# Ionisation energy, electron affinity and band gap for a set of films with (001) faces

Below are the calculated ionisation energy, electron affinity and band gap of 13 films with (001) faces. All values were obtained with HSE06 in VASP. The crystal structures had been relaxed beforehand with PBEsol.

| crystal | crystal structure | film | ionisation energy (eV) | electron affinity (eV) | band gap (eV) |
|---|---|---|---|---|---|
| PbS(001) | rock salt | 17.7 Å | 4.69 | 3.2 | 1.461 |
| PbTe(001) | rock salt | 12.9 Å | 4.84 | 3.3 | 1.498 |
| PbSe(001) | – | 9 Å, Pb at the surface | 4.85 | 3.5 | 1.338 |
| CaTe(001) | rock salt | 9.4 Å | 5.10 | 2.5 | 2.606 |
| Si(001) | diamond | 10.9 Å, H-capped | 5.42 | 3.6 | 1.852 |
| CsI(001) | rock salt | 11.4 Å | 6.15 | 1.2 | 4.905 |
| GeSnO4(001) | P-42_1m | 12.2 Å | 7.11 | 5.4 | 1.703 |
| TiO2(001) | – | 7 Å, O at the surface | 7.14 | 4.2 | 2.941 |
| CaBr2(001) | Pnnm | 10.8 Å | 7.28 | 1.8 | 5.508 |
| NaBH4(001) | P4_2/nmc | 14.5 Å | 7.72 | 0.8 | 6.929 |
| TiGeO4(001) | P2_1/c | 7.4 Å | 7.76 | 4.1 | 3.616 |
| HfTiO4(001) | C2/m | 12.9 Å | 7.77 | 3.0 | 4.814 |
| Ge2SnO6(001) | C2/c | 8.0 Å | 8.26 | 5.7 | 2.593 |

The largest band gap in the table belongs to NaBH4(001), at 6.929 eV. The smallest band gap belongs to PbSe(001), at 1.338 eV. Crystals with a larger band gap tend to have a higher ionisation energy.

The tendency does not hold for CsI(001) and Ge2SnO6(001). Although CsI(001) has the larger band gap, 4.905 eV compared with 2.593 eV, its ionisation energy of 6.15 eV is lower than the 8.26 eV of Ge2SnO6(001). Although CsI(001) and HfTiO4(001) differ little in band gap, with 4.905 eV and 4.814 eV, the ionisation energy is 6.15 eV for CsI(001) and 7.77 eV for HfTiO4(001). The 3 crystals that contain lead have a mean band gap of 1.432 eV, the others one of 3.747 eV.